Crystals that contain lead compared by volume per atom and band gap

We calculated the volume per atom and band gap of 13 crystals that contain lead with PBEsol, using VASP 6.6.1, and collected the results in the table below. The mean atomic mass is not a calculated result. It follows directly from the formula.

```
crystal                     volume per atom (Å³)  band gap (eV)  mean atomic mass (u)
PbS (Cmcm)                                  25.2           1.09                   120
PbO (rock salt)                             17.4           0.53                   112
PbSe (CsCl type)                            25.4           0.00                   143
Ge2PbP2 (Cc)                                22.9           0.00                    83
PbTe (I4/mmm)                               33.6           0.57                   167
PbC2 (I4/mmm)                               18.2           1.68                    77
AgPbSeF (P4/nmm)                            19.5           1.19                   103
CsPbBr3 (cubic perovskite)                  40.7           1.44                   116
PbS2 (Pnnm)                                 27.3           0.52                    90
SnPb3Se4 (Pm-3m)                            27.9           0.00                   132
PbO2 (I4_1/amd)                             16.1           0.00                    80
PbS (P4mm)                                  22.9           0.00                   120
PbO (P4/nmm)                                20.1           1.24                   112
```

In this table there is no clear relation between the mean atomic mass and the band gap.